GPAW 26.7.0 calculations at the r2SCAN level provide the maximum atomic spin moment and gap between filled and empty levels listed here for 12 point defects in crystals that contain oxygen.

| crystal | crystal structure | defect | max. spin moment of an atom (μB) | gap between filled and empty levels (eV) |
|---|---|---|---|---|
| SrSnO3 | R-3 | V-doped, cell of 30 atoms | 0.97 | 0.91 |
| BAsO4 | I-4 | B-on-As antisite, cell of 30 atoms | 0.30 | 1.36 |
| YNbO4 | P2/c | W-doped, cell of 24 atoms | 0.69 | 0.53 |
| SrAu2O4 | I4_1/a | Au vacancy, cell of 27 atoms | 0.41 | 0.07 |
| ZnPt3O6 | Cmmm | H interstitial, cell of 31 atoms | 0.12 | 0.00 |
| LuYTa2O8 | C2 | Ir-doped, cell of 24 atoms | 1.13 | 0.35 |
| NaNO3 | R-3c | Zn-doped, cell of 40 atoms | 0.05 | 0.09 |
| NbPO5 | P4/nmm | Sn-doped, cell of 28 atoms | 0.44 | 0.00 |
| GeNi2O4 | spinel | Al-doped, cell of 28 atoms | 1.65 | 0.00 |
| InCuO2 | R-3m | Co-doped, cell of 28 atoms | 1.96 | 0.04 |
| GeO2 | rutile | 6.25% P | 0.37 | 0.76 |
| SnSiO4 | P-42_1m | Si vacancy, cell of 23 atoms | 0.45 | 0.00 |

In these data, maximum atomic spin moment and gap between filled and empty levels do not appear to be related in any clear way.